The table below lists the electron affinity and minimum direct gap of 6 films with (0001) faces. All values were calculated with PBE+D3(BJ) using GPAW 26.7.0. These calculations start from structures that had been relaxed with PBEsol, not with the method used for the values themselves.

| crystal | crystal structure | film | electron affinity (eV) | minimum direct gap (eV) |
|---|---|---|---|---|
| SiO2(0001) | P3_221 | 5.4 Å | 4.255 | 3.8 |
| Si3N4(0001) | P6_3/m | 4.4 Å | 4.408 | 1.4 |
| Al2O3(0001) | R-3c | 6.5 Å | 1.914 | 5.2 |
| Te(0001) | P3_221 | 6.0 Å | 4.912 | 1.0 |
| Se2C5O8(0001) | – | 8 Å, Se at the surface | 3.172 | 1.8 |
| GeO2(0001) | P3_121 | 9.5 Å | 4.305 | 3.9 |

Of all the crystals listed, Te(0001) has the largest electron affinity, at 4.912 eV. The smallest electron affinity belongs to Al2O3(0001), at 1.914 eV. There is a tendency in the table for the minimum direct gap to be smaller where the electron affinity is larger. We should not read too much into this tendency. For GeO2(0001) the electron affinity is 4.305 eV and for Se2C5O8(0001) it is 3.172 eV, so GeO2(0001) has the larger electron affinity. Its minimum direct gap, however, is larger, at 3.9 eV against 1.8 eV.